For 11 crystals with the hcp structure, the lattice parameter c and volume per atom given here were computed with SevenNet-l3i5, using SevenNet.

| crystal | c (Å) | volume per atom (Å³) |
|---|---|---|
| Tl | 5.75 | 31.25 |
| K | 7.73 | 75.00 |
| Hf | 5.07 | 22.47 |
| Tc | 4.42 | 14.60 |
| Pb | 5.88 | 32.01 |
| Ni | 4.05 | 10.82 |
| Sr | 7.00 | 54.97 |
| Au | 4.96 | 18.18 |
| Dy | 5.66 | 32.00 |
| Mn | 3.99 | 10.76 |
| V | 4.72 | 13.88 |

As a rule, though with exceptions, a crystal whose volume per atom is larger also has a larger lattice parameter c. Compare Tc with V. The former has the larger volume per atom, 14.60 Å³ against 13.88 Å³, but its lattice parameter c is smaller, 4.42 Å against 4.72 Å. At 75.00 Å³, the volume per atom of K is the largest listed, whereas that of Mn, at 10.76 Å³, is the smallest.